# Formation energy, density, mean nearest-neighbour distance and Fermi velocity across a set of crystals that contain titanium

This section looks at 16 crystals that contain titanium. For each of them, the formation energy, density, mean nearest-neighbour distance and Fermi velocity were calculated with PBE, using GPAW.

```
crystal   structure  formation energy (eV/atom)  density (g/cm³)  mean nearest-neighbour distance (Å)  mean Fermi velocity (×10⁵ m/s)
TiVC2          R-3m                     -0.6846            5.324                               2.1116                             4.0
Ti2C           R-3m                     -0.6851            4.507                               2.1151                             2.9
Ti2PN          R-3m                     -1.3080            4.706                               2.2362                             2.8
TiVP2          Imm2                     -0.9163            4.609                               2.4308                             1.8
TiVSi2         R-3m                     -0.2232            4.135                               2.4773                             2.7
TiFeCoNi       P4mm                     -0.1757            7.448                               2.4804                             1.9
TiGe       P6_3/mmc                     -0.1468            4.617                               2.5312                             3.1
TiNbSi         P3m1                     -0.0922            5.384                               2.5449                             3.6
TiNiCu2       F-43m                     -0.1564            7.616                               2.5481                             3.2
TiTaSi2        Pmm2                     -0.3837            7.705                               2.6071                             4.8
TiAlRu2     Heusler                     -0.7250            8.142                               2.6374                             3.3
TiTaW          P3m1                      0.3082           13.017                               2.7078                             2.9
Ti2SiGe      P4/mmm                     -0.4664            5.344                               2.7381                             3.8
TiTaW2         Pmmm                     -0.0097           14.924                               2.7734                             4.5
TiTaGe2      P4/mmm                     -0.1623            9.460                               2.7971                             4.0
TiNb      CsCl type                      0.0844            6.716                               2.8276                             3.7
```

When the crystals are compared, those with a larger mean nearest-neighbour distance usually also show a higher density, though there may be exceptions. TiVSi2 departs from this tendency: its mean nearest-neighbour distance is larger than that of TiVC2 (2.4773 Å against 2.1116 Å), yet its density is lower (4.135 g/cm³ against 5.324 g/cm³). The same kind of deviation appears for Ti2SiGe and TiNiCu2. The mean nearest-neighbour distance of Ti2SiGe is larger (2.7381 Å against 2.5481 Å), while its density, 5.344 g/cm³, is lower than the value of 7.616 g/cm³ for TiNiCu2. TiTaW2 and TiTaGe2 have nearly the same mean nearest-neighbour distance (2.7734 Å and 2.7971 Å), but their density is clearly different, 14.924 g/cm³ for TiTaW2 and 9.460 g/cm³ for TiTaGe2.

PBE usually gives volumes slightly larger than measured ones, and so densities that are slightly too low.